Calculated defect formation energy and density of states near the Fermi level of point defects in crystals that contain selenium

Listed below are the defect formation energy and density of states near the Fermi level of 7 point defects in crystals that contain selenium. All values were obtained from calculations with PBE+D3(BJ) in VASP 6.6.1.

```
crystal   crystal structure                                             defect  defect formation energy (eV)  DOS within 0.4 eV of the Fermi level (states/eV per atom)
GeSnSe4               P-3m1                Ge-on-Sn antisite, cell of 36 atoms                          0.66                                                        0.3
TaSnSe4               P-3m1                Se-on-Sn antisite, cell of 24 atoms                          1.37                                                        0.3
TaSn3Se8               P2/m  Ta-on-Sn antisite (site 1 of 2), cell of 24 atoms                         -1.04                                                        0.3
Pt3TeSe5               P3m1         Pt vacancy (site 2 of 3), cell of 35 atoms                          2.15                                                        0.3
TiPt2Se6              P-3m1                       Pt vacancy, cell of 35 atoms                          3.11                                                        0.4
NbMoSe4                  Cm                       Nb vacancy, cell of 35 atoms                          5.27                                                        0.5
TaSeS                P6_3mc                       Ta vacancy, cell of 23 atoms                          4.58                                                        0.6
```

As a rule, the crystals with the higher density of states near the Fermi level are also those with the higher defect formation energy. This does not hold for the Ta vacancy in TaSeS and the Nb vacancy in NbMoSe4. The density of states near the Fermi level of the Ta vacancy in TaSeS is higher (0.6 states/eV per atom against 0.5 states/eV per atom), but its defect formation energy is lower (4.58 eV against 5.27 eV). The highest defect formation energy in the table is found for the Nb vacancy in NbMoSe4 (5.27 eV), the lowest for the Ta-on-Sn antisite in TaSn3Se8 (-1.04 eV). For the 3 crystals that contain tin, the mean defect formation energy is 0.33 eV. For the remaining crystals it is 3.78 eV. The energies listed apply to neutral defects, where atoms are exchanged with the pure elements.